### Crystals that contain germanium: maximum zone-centre phonon frequency without LO shift, minimum optical phonon frequency and c-axis lattice thermal conductivity at 300 K

Below are 9 crystals that contain germanium. Their maximum zone-centre phonon frequency without LO shift, minimum optical phonon frequency and c-axis lattice thermal conductivity at 300 K come from calculations with PET-OMat-S in UPET. We did not calculate the mean atomic mass. It comes directly from the formula of each crystal.

| crystal | mean atomic mass (u) | max. phonon at Γ, no LO shift (cm⁻¹) | min. optical phonon at Γ (cm⁻¹) | c-axis lattice thermal conductivity at 300 K (W/(m K)) |
|---|---|---|---|---|
| Hg2GeSnAs4 (I-4) | 111.53 | 229.9 | 20.2 | 1 |
| ZnCu2GeSe4 (I-4) | 72.62 | 241.5 | 60.3 | 5 |
| Ge3Sn (P-3m1) | 84.15 | 260.3 | 33.5 | 12 |
| SiGe2Pb3 (P3m1) | 132.49 | 274.5 | 33.8 | 8 |
| SiGe3 (P-4m2) | 61.49 | 382.2 | 88.4 | 43 |
| MgGeN2 (R-3m) | 31.24 | 669.7 | 204.1 | 14 |
| MgGeN2 (I-42d) | 31.24 | 708.5 | 245.2 | 53 |
| ZnGeN2 (I-42d) | 41.51 | 713.0 | 162.1 | 50 |
| GeO2 (P3_221) | 34.88 | 885.5 | 115.5 | 11 |

There is a trend in the table. Crystals with a higher minimum optical phonon frequency tend to have a higher c-axis lattice thermal conductivity at 300 K. An exception is ZnCu2GeSe4. Its minimum optical phonon frequency is higher than that of Ge3Sn, at 60.3 cm⁻¹ against 33.5 cm⁻¹. Its c-axis lattice thermal conductivity at 300 K is lower, though, at 5 W/(m K) against 12 W/(m K). Of all the crystals, MgGeN2 (I-42d) has the highest c-axis lattice thermal conductivity at 300 K (53 W/(m K)). Hg2GeSnAs4 has the lowest c-axis lattice thermal conductivity at 300 K (1 W/(m K)).